**Calculated maximum shift of a host atom, defect formation energy and outward shift of the neighbours of point defects in crystals that contain indium**

Listed below are 11 point defects in crystals that contain indium together with their maximum shift of a host atom, defect formation energy and outward shift of the neighbours. All values were calculated with PBEsol using GPAW.

```
crystal	crystal structure	defect	max. shift of a host atom (Å)	defect formation energy (eV)	mean outward shift of neighbours (Å)
Ga3InAs4	Amm2	Ga vacancy (site 2 of 2), cell of 31 atoms	0.317	3.195	-0.3
AlInP2	P-4m2	In vacancy, cell of 31 atoms	0.329	4.335	-0.2
AlGa2InAs4	P3m1	As vacancy (next to 1 Al and 3 Ga), cell of 31 atoms	0.570	3.017	-0.1
InP	zinc blende	P-on-In antisite, cell of 32 atoms	0.117	2.725	-0.1
Al2In2SbAs3	R3m	Al-on-Sb antisite, cell of 32 atoms	0.211	0.987	-0.1
Li2InAg	F-43m	Ag vacancy, cell of 31 atoms	0.088	1.236	-0.1
Nb6AlIn	Pm-3	Nb-on-In antisite, cell of 32 atoms	0.039	-0.202	0.0
InAu2Sn2Sb	P-4m2	Sn-on-Sb antisite, cell of 24 atoms	0.033	-0.308	0.0
Al2In2As3P	R3m	P-on-Al antisite (next to 1 As and 3 P), cell of 32 atoms	0.174	2.401	0.0
AlGaInAs3	P3m1	In-on-Al antisite, cell of 24 atoms	0.141	0.467	0.1
Ga3InC3	P-6m2	Ga vacancy (4-fold site), cell of 27 atoms	1.163	1.446	0.9
```

Of all crystals in the table, the Sn-on-Sb antisite in InAu2Sn2Sb has the smallest maximum shift of a host atom (0.033 Å) and the Ga vacancy in Ga3InC3 the largest (1.163 Å). A tendency can be seen for the defect formation energy to be higher in crystals whose maximum shift of a host atom is larger.

This does not hold for every pair. The Al-on-Sb antisite in Al2In2SbAs3 has a larger maximum shift of a host atom than the P-on-In antisite in InP (0.211 Å against 0.117 Å), but a lower defect formation energy (0.987 eV against 2.725 eV). For the Ga vacancy in Ga3InC3 and the Ga vacancy in Ga3InAs4, too, the tendency does not hold. The maximum shift of a host atom of the Ga vacancy in Ga3InC3 is larger (1.163 Å against 0.317 Å), but a defect formation energy of 1.446 eV is calculated for the Ga vacancy in Ga3InC3, which is lower than the 3.195 eV obtained for the Ga vacancy in Ga3InAs4.

The defects are neutral, and their energies refer to atoms exchanged with the pure elements.